## Crystals that contain gallium compared by mean nearest-neighbour distance and band gap

We calculated the mean nearest-neighbour distance and band gap of 8 crystals that contain gallium. The method was r2SCAN-L, and the runs were done in VASP 6.6.1. Keep in mind that the mean atomic mass is not computed. It is fixed by the formula.

```
crystal,structure,mean nearest-neighbour distance (Å),band gap (eV),mean atomic mass (u)
GaAlN2,R-3m,2.05,2.67,31.2
ScGaN2,R-3m,2.17,1.67,35.7
Ti2GaN,P6_3/mmc,2.26,0.00,44.9
Al2GaAs3,P3m1,2.46,1.41,58.1
GaSe,I4/mmm,2.48,0.00,74.3
GaIn4B3Sb8,P3m1,2.49,0.00,96.0
Ga2Ru,Fddd,2.57,0.22,80.2
Ga3In5,Fmmm,3.10,0.00,97.9
```

Group the crystals. The 3 that contain nitrogen have a mean band gap of 1.45 eV. The remaining ones have a mean of 0.33 eV. The mean atomic mass and the band gap tend to go opposite ways. A higher mean atomic mass usually comes with a smaller band gap. There can be exceptions. Compare Ga2Ru with Ti2GaN. The mean atomic mass is 80.2 u for Ga2Ru and 44.9 u for Ti2GaN. The band gap is 0.22 eV for Ga2Ru and 0.00 eV for Ti2GaN. So here the trend breaks, since the band gap of Ga2Ru is larger.